### Calculated density and mean nearest-neighbour distance for crystals that contain bismuth

We calculated density and mean nearest-neighbour distance for 11 crystals that contain bismuth with MACE-MPA-0, running MACE. The values follow. Mean atomic mass needs no calculation and is derived from the formula.

```
crystal                density (g/cm³)  mean nearest-neighbour distance (Å)  mean atomic mass (u)
InBi3N4 (Pmmm)                    10.3                                2.463                 99.72
Na3BiO4 (I-42m)                    4.0                                2.157                 42.74
CaLaBi2O6 (Fm-3m)                  6.8                                2.376                 69.29
LiPb2BiO6 (P4/mmm)                 7.9                                2.287                 72.63
AlBiN2 (P4/mmm)                    7.9                                2.403                 65.99
LiHf2BiO6 (I-42m)                  8.4                                2.164                 66.89
BaSrScBiO6 (R3)                    6.4                                2.227                 57.49
VPb2BiO6 (P4/mmm)                  8.7                                2.157                 77.03
BaNaNbBiO6 (F-43m)                 6.0                                2.238                 55.82
AlBiO3 (Pmm2)                      7.3                                2.025                 56.79
DyPtBi (half-Heusler)             12.4                                2.910                188.85
```

Mean atomic mass and density tend to rise together in this table. An exception is CaLaBi2O6. Its mean atomic mass, 69.29 u, is higher than that of AlBiN2, 65.99 u, but its density, 6.8 g/cm³, is lower than the 7.9 g/cm³ of AlBiN2. CaLaBi2O6 has the heavier atoms but is still the less dense of the two, because they take up more room: 16.90 Å³ per atom against 13.91 Å³ for AlBiN2. The 8 crystals that contain oxygen have a mean density of 6.9 g/cm³, the others one of 10.2 g/cm³. Some of these crystals exist only on paper, and calculations like these do not tell whether all of them can be made.